## Calculated maximum atomic spin moment, shear modulus and band gap for crystals of space group Fm-3m

The table below lists the maximum atomic spin moment, shear modulus and band gap of 6 crystals of space group Fm-3m, all calculated with PBE in Quantum ESPRESSO 7.5.

```
crystal,max. spin moment of an atom (μB),shear modulus (GPa),band gap (eV)
K2ReI6,2.07,3.9,0.8
K2ReBr6,1.94,5.2,1.0
K2ReCl6,1.79,6.2,1.0
Cs2NaCrF6,2.40,16.7,2.2
K2NaCrF6,2.38,24.7,2.3
MnFePd6,3.94,64.8,0.0
```

In this set, K2ReI6 has the lowest shear modulus, at 3.9 GPa, and MnFePd6 the highest shear modulus, at 64.8 GPa. Broadly speaking, crystals whose shear modulus is higher mostly have a larger maximum atomic spin moment too. One exception is K2ReCl6 against K2ReI6: K2ReCl6 has the higher shear modulus (6.2 GPa against 3.9 GPa), yet its maximum atomic spin moment is smaller, at 1.79 μB compared with 2.07 μB.

As is usual with PBE, the calculated band gaps are likely to be smaller than the measured values.